Table of electron affinity and effective electron mass for sheets that contain iodine

Here we look at 6 sheets that contain iodine. The table shows their electron affinity and effective electron mass. We calculated these values with rev-vdW-DF2, using VASP.

| crystal | form | electron affinity (eV) | electron mass (mₑ) |
|---|---|---|---|
| GeI2 | 4 layers | 4.013 | 0.21 |
| PbI2 | 3 layers | 4.057 | 0.25 |
| Sn2SbS2I3 | single layer | 4.514 | 0.30 |
| MgZnI4 | 2 layers | 4.447 | 0.38 |
| BiIO | 2 layers | 4.957 | 0.18 |
| BiSbS2I2 | 2 layers | 4.257 | 0.30 |

Does the electron affinity depend on the effective electron mass here? The table gives no clear sign of it. Let us start with the effective electron mass. MgZnI4 has the largest effective electron mass in the table, at 0.38 mₑ. BiIO has the smallest, at 0.18 mₑ.